## Table of density of states near the Fermi level, mean nearest-neighbour distance, work function and surface energy for films with (110) faces

This log entry collects the density of states near the Fermi level, mean nearest-neighbour distance, work function and surface energy of 9 films with (110) faces, calculated at the PBE level in Quantum ESPRESSO.

\begin{tabular}{lrrrrrr}
\hline
crystal & crystal structure & film & DOS within 0.2 eV of the Fermi level (states/eV per atom) & mean nearest-neighbour distance (Å) & work function (eV) & surface energy (J/m²) \\
\hline
Hf3TiC2N2(110) & P4mm & 4.5 Å & 0.357 & 2.15 & 2.70 & 1.61 \\
Ta2NbRu3(110) & P4/mmm & 8.7 Å & 0.627 & 2.64 & 4.54 & 2.23 \\
TiAlNi2(110) & Heusler & 6.3 Å & 0.639 & 2.47 & 4.17 & 1.80 \\
WMo(110) & CsCl type & 17.9 Å & 0.641 & 2.71 & 4.68 & 3.04 \\
Hf2NiRu(110) & P4/mmm & 6.8 Å & 0.764 & 2.70 & 4.14 & 1.81 \\
TiCu(110) & P4/nmm & 8.8 Å & 0.842 & 2.56 & 4.33 & 1.81 \\
Fe(110) & bcc & 4.0 Å & 1.185 & 2.42 & 4.83 & 2.42 \\
TaW(110) & CsCl type & 4.6 Å & 1.315 & 2.67 & 4.62 & 2.88 \\
Ru(110) & fcc & 5.4 Å & 1.450 & 2.58 & 4.60 & 2.80 \\
\hline
\end{tabular}

Sorting by work function roughly sorts by surface energy as well, with a larger work function usually meaning a higher surface energy. Compared with TaW(110), Fe(110) has a larger work function, 4.83 eV against 4.62 eV, and nevertheless a lower surface energy, 2.42 J/m² against 2.88 J/m². Of all entries, WMo(110) comes out with the highest surface energy (3.04 J/m²) and Hf3TiC2N2(110) with the lowest surface energy (1.61 J/m²).